## Calculated minimum optical phonon frequency, maximum zone-centre phonon frequency without LO shift, density and mean nearest-neighbour distance of crystals that contain silicon

UPET 0.3.1 calculations at the PET-OMat-S level gave the minimum optical phonon frequency, maximum zone-centre phonon frequency without LO shift, density and mean nearest-neighbour distance of 14 crystals that contain silicon shown in the table.

| crystal | structure | min. optical phonon at Γ (cm⁻¹) | max. phonon at Γ, no LO shift (cm⁻¹) | density (g/cm³) | mean nearest-neighbour distance (Å) |
|---|---|---|---|---|---|
| ZnSi2GeN4 | I-4 | 153.6 | 860 | 4.51 | 1.874 |
| Hf2Si3N5 | I4/mmm | -313.6 | 737 | 8.15 | 1.906 |
| TaSi6C7 | R3m | 63.6 | 876 | 4.67 | 1.914 |
| TiSiC2 | Cm | 56.4 | 802 | 3.49 | 1.935 |
| Hf2SiN4 | Imma | -156.5 | 850 | 8.92 | 2.005 |
| Ta3Si4Ge2C5 | Cm | -32.5 | 858 | 7.38 | 2.012 |
| Ta5V2SiC6 | R3m | 42.7 | 665 | 11.46 | 2.203 |
| FeSi | P2_13 | 208.4 | 468 | 6.34 | 2.266 |
| CoSi2 | P4/mmm | 194.4 | 503 | 5.02 | 2.351 |
| CoRuSi2 | P4/mmm | 120.2 | 454 | 7.63 | 2.458 |
| HfVW2Si4 | Pm | 76.5 | 444 | 9.97 | 2.494 |
| HfPdSi2 | Pmc2_1 | 71.1 | 407 | 8.68 | 2.528 |
| SiSn3 | P6_3mc | 30.9 | 312 | 4.94 | 2.693 |
| Nb3Si | Cu3Au type | 193.9 | 272 | 7.47 | 2.889 |

- Of all crystals in the table, Nb3Si has the largest mean nearest-neighbour distance, at 2.889 Å. ZnSi2GeN4 has the smallest, at 1.874 Å.
- The mean nearest-neighbour distance and the maximum zone-centre phonon frequency without LO shift tend to change in opposite directions: crystals with a larger mean nearest-neighbour distance mostly have a lower maximum zone-centre phonon frequency without LO shift.
- This does not hold for Ta3Si4Ge2C5 and Hf2Si3N5: Ta3Si4Ge2C5 has the larger mean nearest-neighbour distance of the two, 2.012 Å compared with 1.906 Å, while its maximum zone-centre phonon frequency without LO shift of 858 cm⁻¹ is higher than the 737 cm⁻¹ of Hf2Si3N5.

A negative number in the column of phonon frequencies stands for an imaginary frequency. Such a frequency means that this form of the structure is not stable.